I used SIESTA with LDA to calculate the maximum atomic spin moments for 9 crystals of three elements. The table gives the values I obtained. Before these calculations, I had relaxed the crystal structures with PBE. I added the mean atomic mass for comparison. It is taken from the formula and is not an output of the calculations.

| crystal | mean atomic mass (u) | max. spin moment of an atom (μB) |
|---|---|---|
| CrFeAs (P-62m) | 60.92 | 2.4 |
| FeHgPt2 (P4/mmm) | 161.65 | 3.1 |
| CrGeTe2 (Pnnm) | 94.96 | 3.8 |
| CrPtAs (P-62m) | 107.33 | 3.4 |
| Mn2AlC2 (Cmmm) | 32.18 | 0.0 |
| MgCo4Ge (P-6m2) | 55.44 | 1.2 |
| CrMoTe6 (Fm-3m) | 114.19 | 2.5 |
| Cu2PdRh3 (P-62m) | 90.37 | 0.0 |
| VMnN (I4_1md) | 39.96 | 1.4 |

When I compared the mean atomic mass with the maximum atomic spin moment, a higher mean atomic mass was most of the time linked to a larger maximum atomic spin moment. An example that breaks the pattern is Cu2PdRh3 compared with VMnN. Its mean atomic mass (90.37 u) is higher than that of VMnN (39.96 u), and still its maximum atomic spin moment (0.0 μB) is smaller than the 1.4 μB of VMnN. For the 4 crystals that contain chromium, I got a mean maximum atomic spin moment of 3.0 μB, compared with 1.1 μB for all other crystals in the table.